Calculated band gap, formation energy and volume per atom for crystals of space group P4/mmm that contain oxygen

Here we look at 10 crystals of space group P4/mmm that contain oxygen. Their band gap, formation energy and volume per atom were calculated with PW91, using SIESTA 5.4.2, and are given in the table.

```
crystal    band gap (eV)  formation energy (eV/atom)  volume per atom (Å³)
BaHfAl2O6           2.01                     -2.9487                 10.76
SrTi2PbO6           1.84                     -2.8934                 12.37
SrCaTi2O6           1.82                     -3.3146                 11.96
BaSrTi2O6           1.74                     -3.3259                 12.62
BaZrAl2O6           1.66                     -3.1092                 10.78
BaTiAl2O6           0.39                     -2.6618                 10.63
KScNb2O6            0.00                     -2.6760                 12.83
NaScNb2O6           0.00                     -2.6304                 12.65
Ba2YTi3O8           0.00                     -3.1893                 13.11
LiInO               0.00                     -1.2267                 14.04
```

Crystals with a larger band gap mostly have a smaller volume per atom. SrTi2PbO6 and BaTiAl2O6 depart from this pattern. The band gap is larger for SrTi2PbO6 (1.84 eV) than for BaTiAl2O6 (0.39 eV), yet the volume per atom of SrTi2PbO6, at 12.37 Å³, is larger than the 10.63 Å³ found for BaTiAl2O6. In BaTiAl2O6 0.39 eV, BaZrAl2O6 1.66 eV, BaHfAl2O6 2.01 eV, only one element is replaced, each time by the one below it in the same group, and the band gap keeps rising. With PW91, calculated band gaps tend to come out smaller than the measured values. The densities here are likely a little low, since PW91 usually gives volumes a little larger than measured.